The lattice parameter a, density of states near the Fermi level and density of 11 crystals of space group P6_3/mmc that contain carbon are given below. These values come from calculations with rev-vdW-DF2 in CP2K 2026.2. The mean atomic masses require no calculation. They are taken from the formulas.

```
crystal,a (Å),DOS within 0.2 eV of the Fermi level (states/eV per atom),mean atomic mass (u),density (g/cm³)
Hf2AlC,3.256,0.286,98.99,10.00
TaC,3.697,0.419,96.48,12.32
Zr2AlC,3.326,0.337,55.36,5.26
NbC,3.706,0.461,52.46,6.57
Ti2GeC,3.094,0.413,45.09,5.58
GaC,3.461,0.382,40.87,5.29
Cr2AlC,2.836,0.842,35.75,5.39
V2AlC,2.904,0.573,35.22,4.89
Ti2AlC,3.062,0.347,33.68,4.02
VC,3.450,0.681,31.48,4.96
AlC,3.467,0.549,19.50,2.80
```

A tendency appears when we sort by the mean atomic mass. As the mean atomic mass becomes higher, the density mostly becomes higher. An example against the trend is Zr2AlC compared with Ti2GeC. With 55.36 u against 45.09 u, Zr2AlC has the higher mean atomic mass. Its density, however, is lower: 5.26 g/cm³ against 5.58 g/cm³. The density of a crystal is its mean atomic mass divided by its volume per atom. For Zr2AlC the mean atomic mass is the larger one. Its volume per atom, however, is 17.487 Å³, compared with 13.425 Å³ for Ti2GeC. This larger volume makes Zr2AlC the less dense of the two. Look at VC 4.96 g/cm³, NbC 6.57 g/cm³, TaC 12.32 g/cm³. The crystals differ only in one element, which descends its group. The density increases throughout. The highest density in the table belongs to TaC, at 12.32 g/cm³. The lowest belongs to AlC, at 2.80 g/cm³.